## Mean nearest-neighbour distance, effective electron mass and minimum optical phonon frequency for a set of crystals that contain arsenic

Listed here are 13 crystals that contain arsenic with their mean nearest-neighbour distance, effective electron mass and minimum optical phonon frequency, all calculated at the PBE+D3(BJ) level using VASP.

```
crystal    structure  mean nearest-neighbour distance (Å)  electron mass (mₑ)  min. optical phonon at Γ (cm⁻¹)
TaAsCl8           P2                                2.314                1.96                           -32.68
AsPO4           Pnma                                1.594                1.22                            38.62
ScAsTeSe2        R3m                                2.716                1.00                            55.55
ZrAsBr          P3m1                                2.686                0.81                            94.46
LiAsNF           R3m                                1.890                0.63                            50.25
LiAsO2          P4mm                                1.923                0.42                          -102.92
LiAsO3           R3m                                1.711                0.40                           -88.06
AgAsNF           R3m                                2.223                0.33                            12.43
AsPS3           C2/m                                2.283                0.19                           -51.29
As2Se2S           Cm                                2.460                0.16                            55.25
BiAsTeSe2        R3m                                2.807                0.12                            53.44
Al2SbAs          R3m                                2.514                0.11                            56.38
Zn2AsI           R3m                                2.481                0.09                            37.71
```

The highest minimum optical phonon frequency belongs to ZrAsBr (94.46 cm⁻¹), the lowest minimum optical phonon frequency to LiAsO2 (-102.92 cm⁻¹). In most cases a crystal with a higher minimum optical phonon frequency also has a larger mean nearest-neighbour distance. One exception is AsPO4, whose minimum optical phonon frequency of 38.62 cm⁻¹ is higher than the -51.29 cm⁻¹ of AsPS3, whilst its mean nearest-neighbour distance, 1.594 Å, is smaller than 2.283 Å. A second case of this kind involves LiAsNF and TaAsCl8: with a minimum optical phonon frequency of 50.25 cm⁻¹ against -32.68 cm⁻¹, LiAsNF has the higher minimum optical phonon frequency of the two, but a mean nearest-neighbour distance of 1.890 Å, which is smaller than the 2.314 Å found for TaAsCl8. The mean minimum optical phonon frequency is -50.79 cm⁻¹ for the 3 crystals that contain oxygen and 33.15 cm⁻¹ for the others.

A negative frequency in this table marks an imaginary phonon mode, and a structure with one is not stable in this form.